A table of distance to the site's neighbours and maximum gap near the Fermi level for point defects in crystals that contain scandium

The table below lists the distance to the site's neighbours and maximum gap near the Fermi level of 9 point defects in crystals that contain scandium, calculated with PBEsol in the unnamed plane-wave code.

| crystal | crystal structure | defect | mean distance to neighbours (Å) | max. gap near the Fermi level (eV) |
|---|---|---|---|---|
| Sc2Ge2O7 | C2/m | Ga-doped, cell of 33 atoms | 1.8321 | 4.015 |
| ScTaO4 | P2/c | Bi-doped, cell of 24 atoms | 2.1054 | 2.192 |
| ScSbO4 | I-4 | 6.25% F | 2.1567 | 1.748 |
| LaSc2RuO6 | R3 | 12.5% Zr | 2.1108 | 1.435 |
| ScInN2 | R-3m | 14.3% Ti, +1.6% biaxial strain in the (0001) plane | 2.2026 | 1.298 |
| ScSiSe3 | – | Ge-doped, sheet, cell of 40 atoms | 2.3585 | 1.121 |
| Sc2S3 | Fddd | Cd-doped, cell of 40 atoms | 2.6701 | 0.927 |
| ScPtSb | half-Heusler | Hf-doped, cell of 48 atoms | 2.6889 | 0.693 |
| Sc4AlN5 | Immm | 10% O | 2.2433 | 0.374 |

There is a clear tendency in the table. Crystals whose distance to the site's neighbours is larger usually have a maximum gap near the Fermi level that is smaller. Sc4AlN5 with 10% O and Cd-doped Sc2S3 break the rule: Cd-doped Sc2S3 has a larger distance to the site's neighbours (2.6701 Å against 2.2433 Å) and still a larger maximum gap near the Fermi level (0.927 eV against 0.374 eV). The largest distance to the site's neighbours in the table belongs to Hf-doped ScPtSb (2.6889 Å), the smallest to Ga-doped Sc2Ge2O7 (1.8321 Å).